### Results for sulfur-doped crystals that contain chlorine: distance to the site's neighbours and change in volume per atom

Listed below are 7 sulfur-doped crystals that contain chlorine together with their distance to the site's neighbours and change in volume per atom. Each value comes from a calculation with PET-OMat-S in UPET.

| crystal | crystal structure | defect | mean distance to neighbours (Å) | change in volume (%) |
|---|---|---|---|---|
| KCl | Immm | S-doped, −1% biaxial strain in the (110) plane, cell of 32 atoms | 3.11 | 0.365 |
| CdHClO | P6_3mc | S-doped, cell of 32 atoms | 2.67 | 0.917 |
| TlCl | rock salt | S-doped, cell of 32 atoms | 3.06 | -1.028 |
| Cs2Rb2PCl | R-3m | S-doped, cell of 24 atoms | 3.57 | -2.255 |
| Ca2SnPCl3 | P4/mmm | S-doped, cell of 28 atoms | 2.96 | 1.538 |
| NaCl | Immm | S-doped, +0.75% biaxial strain in the (110) plane, cell of 32 atoms | 2.81 | 1.115 |
| LiCl | Immm | S-doped, +1.5% biaxial strain in the (110) plane, cell of 54 atoms | 2.35 | 1.328 |

In most cases, a larger distance to the site's neighbours goes together with a smaller change in volume per atom. Compare S-doped Ca2SnPCl3 and S-doped CdHClO: the distance to the site's neighbours is larger for S-doped Ca2SnPCl3 (2.96 Å as opposed to 2.67 Å), yet the change in volume per atom of S-doped Ca2SnPCl3 is larger, at 1.538 % against 0.917 %. At the upper end of the distance to the site's neighbours values is S-doped Cs2Rb2PCl, with 3.57 Å. At the lower end is S-doped LiCl, with 2.35 Å.